The table below lists the distance to the site's neighbours and change in volume per atom of 14 point defects in crystals that contain silicon, all calculated with r2SCAN in GPAW.

| crystal | crystal structure | defect | mean distance to neighbours (Å) | change in volume (%) |
|---|---|---|---|---|
| Hf2Si3C5 | R3m | Ta-doped, cell of 30 atoms | 2.054 | -1.086 |
| Si5Ge7 | P3m1 | Ga-doped, cell of 36 atoms | 2.434 | 0.419 |
| Ti4AlSi3 | I4/mmm | 8.33% As | 2.791 | 0.780 |
| CoPtSi2 | Pmc2_1 | 25% Au | 2.676 | 1.289 |
| CaSi2 | R-3m | Al-doped, cell of 24 atoms | 2.470 | 1.767 |
| Si6GeC | R3 | Sb-doped, cell of 32 atoms | 2.440 | 2.009 |
| Pd2SiGe | Pmn2_1 | 25% In | 2.770 | 2.225 |
| Si3Ge3N8 | P31c | Sb-doped, cell of 28 atoms | 2.026 | 2.796 |
| WSiC2 | P3m1 | P-doped, cell of 32 atoms | 2.207 | 3.043 |
| Si7Ge | Cm | 14.3% Al | 2.453 | 3.253 |
| SiGe5 | P-3m1 | 10% In | 2.631 | 3.372 |
| NiPt3Si4 | Pm | 25% As | 2.659 | 4.192 |
| SiGe3 | P-6m2 | 25% Sb | 2.695 | 5.268 |
| Si3Ge2C | P3m1 | 16.7% Sb | 2.349 | 7.613 |

Set against each other, the change in volume per atom and the distance to the site's neighbours of these crystals show no clear connection. Of all the entries, Si3Ge2C with 16.7% Sb comes out with the largest change in volume per atom (7.613 %) and Ta-doped Hf2Si3C5 with the smallest change in volume per atom (-1.086 %).